In this exercise we work with 9 crystals that contain strontium, whose bulk modulus, Young's modulus, Debye temperature and band gap were computed at the PBE level in VASP.

```
crystal             bulk modulus (GPa)  Young's modulus (GPa)  elastic Debye temperature (K)  band gap (eV)
K5SrCaP3 (I-4m2)                    21                  31.55                         253.27           0.46
SrTi2PbO6 (Pmm2)                    58                  94.69                         352.89           2.21
SrI2 (fluorite)                     22                  18.38                         119.03           3.17
Sr3Ca5 (I4/mmm)                     15                  18.46                         171.91           0.00
Sr2ScNbO6 (P4/mmm)                 148                 213.47                         571.10           0.81
BaSrHf2O6 (P4/mmm)                 161                 248.41                         485.95           3.61
Sr5Ca3 (I4/mmm)                     13                  16.71                         150.59           0.00
Sr4H4BrCl3 (I4mm)                   36                  52.10                         287.88           4.08
SrLi3ScTe4 (P-43m)                  29                  18.65                         142.09           1.99
```

Averaged over the 3 crystals that contain calcium, the band gap comes to 0.15 eV, compared with 2.65 eV for the rest. As a rule, though not without exceptions, a larger band gap goes together with a higher bulk modulus in this table. Against the tendency, SrI2 combines a larger band gap than Sr2ScNbO6 (3.17 eV against 0.81 eV) with a bulk modulus that is lower (22 GPa against 148 GPa).

Measured band gaps are usually larger than those calculated with PBE.